The band gaps given here for 6 crystals of space group P4/mmm that contain bismuth are computed values. They come from PBE calculations carried out with FLEUR. All calculations start from structures that PBEsol had already relaxed. The mean atomic mass is derived from the formula of each crystal. It is not an output of the calculations. Measured band gaps are usually larger than those obtained with PBE.

```
crystal     band gap (eV)  mean atomic mass (u)
HgPbBi2               0.0                   206
InAu4Pd2Bi            0.0                   166
LiPd2Bi               0.0                   107
LuBi2IO4              1.6                    98
LuBi2BrO4             1.4                    92
LuBi2ClO4             1.3                    87
```

In this table, the band gap mostly falls as the mean atomic mass rises. A few crystals may depart from this. An example against the trend is LuBi2IO4. Its mean atomic mass of 98 u exceeds the 87 u of LuBi2ClO4. Its band gap of 1.6 eV is nonetheless larger than that of LuBi2ClO4, which is 1.3 eV. Consider LuBi2ClO4 1.3 eV, LuBi2BrO4 1.4 eV, LuBi2IO4 1.6 eV. Here one element is replaced by the next one down its group, and the band gap increases every time. 3 crystals in the table contain oxygen. Their mean band gap is 1.4 eV. The remaining crystals average 0.0 eV.